## Mean nearest-neighbour distance, Young's modulus and longitudinal speed of sound of crystals of space group Cmmm

Calculated values of mean nearest-neighbour distance, Young's modulus and longitudinal speed of sound are reported here for 12 crystals of space group Cmmm. They were obtained with the unnamed code at the PBEsol level. The mean atomic mass requires no calculation, being determined by the composition of each crystal.

| crystal | mean nearest-neighbour distance (Å) | mean atomic mass (u) | Young's modulus (GPa) | longitudinal speed of sound (km/s) |
|---|---|---|---|---|
| ZrGe3O8 | 1.9167 | 36.43 | 292 | 7.9 |
| LuWO4 | 1.9881 | 70.47 | 202 | 5.7 |
| V4C3O | 2.0185 | 31.98 | 465 | 9.6 |
| TaSbO4 | 2.0282 | 61.12 | 164 | 5.7 |
| Ba2CaTi3O9 | 2.1144 | 40.16 | 263 | 7.6 |
| ZrHfTi2N2 | 2.1264 | 65.58 | 282 | 6.7 |
| Al4Ni3Cu | 2.4866 | 43.44 | 200 | 6.6 |
| Al4Ni3Ag | 2.5225 | 48.98 | 156 | 6.0 |
| Al3Pd5 | 2.5553 | 76.63 | 147 | 5.3 |
| TiAl5Ru6 | 2.5747 | 65.77 | 282 | 6.7 |
| Ti6Co2NiW3 | 2.6084 | 84.61 | 176 | 5.3 |
| VMoGe4 | 2.6492 | 72.90 | 306 | 6.4 |

In most cases, a crystal whose longitudinal speed of sound is higher also has a Young's modulus that is higher. Ba2CaTi3O9 and VMoGe4 provide a counterexample. The longitudinal speed of sound of Ba2CaTi3O9 is higher (7.6 km/s against 6.4 km/s), but the Young's modulus of Ba2CaTi3O9 is lower (263 GPa against 306 GPa).